For 9 crystals that contain platinum we collect here the shortest interatomic distance and density, obtained from calculations with PBEsol in the unnamed code. The mean atomic mass is included for reference. It comes from the formula, not from the calculations.

```
crystal   structure  mean atomic mass (u)  shortest distance (Å)  density (g/cm³)
CoPt3O6        Cmmm                    74                  1.961            11.19
VPt3     Cu3Au type                   159                  2.737            18.21
AlPt3        P4/mbm                   153                  2.546            17.46
Al2Pt         Fm-3m                    83                  2.553             8.07
Fe3Pt    Cu3Au type                    91                  2.594            12.17
Ga2Pt         Fm-3m                   112                  2.564            10.71
AlPt3    Cu3Au type                   153                  2.740            17.48
AlPt          P2_13                   111                  2.596            12.78
PtS2      CdI2 type                    86                  2.374             8.95
```

In this set, no crystal exceeds VPt3 in density (18.21 g/cm³), and none falls below Al2Pt (8.07 g/cm³). Crystals with a higher mean atomic mass mostly show a higher density too, even if a few do not follow this pattern. The tendency breaks down for Ga2Pt and Fe3Pt: Ga2Pt has the higher mean atomic mass of the two (112 u against 91 u), yet its density (10.71 g/cm³) is lower than that of Fe3Pt (12.17 g/cm³). Although the atoms of Ga2Pt are heavier, it is the less dense of the two. The reason is that they take up more room: 17.3 Å³ per atom, against 12.4 Å³ for Fe3Pt.